Listed here are 8 films with (110) faces that contain cobalt with their net spin moment per atom and density of states near the Fermi level, each obtained from a WC calculation in GPAW. The crystal structures used here had been relaxed beforehand with PBEsol.

| crystal | crystal structure | film | net moment per atom (μB) | DOS within 0.2 eV of the Fermi level (states/eV per atom) |
|---|---|---|---|---|
| MnFeCo2(110) | – | 8 Å, Mn at the surface | 2.3 | 0.8 |
| FeCo(110) | – | 10 Å, Co at the surface | 2.2 | 0.7 |
| MnCo3(110) | P4/mmm | 3.9 Å | 2.2 | 0.9 |
| Fe5Co3Ru2(110) | – | 10 Å, Ru at the surface | 1.9 | 1.1 |
| FeCo2Ru(110) | – | 8 Å, Ru at the surface | 1.9 | 1.0 |
| Co(110) | fcc | 8.6 Å | 1.7 | 1.1 |
| FeCo2Pt(110) | – | 8 Å, Pt at the surface | 1.6 | 1.1 |
| AlCoCu(110) | half-Heusler | 3.9 Å | 0.3 | 1.0 |

Where the net spin moment per atom is larger, the density of states near the Fermi level is usually lower. Against this trend, Fe5Co3Ru2(110) has a larger net spin moment per atom than AlCoCu(110) (1.9 μB and 0.3 μB), but its density of states near the Fermi level of 1.1 states/eV per atom is higher than the 1.0 states/eV per atom of AlCoCu(110).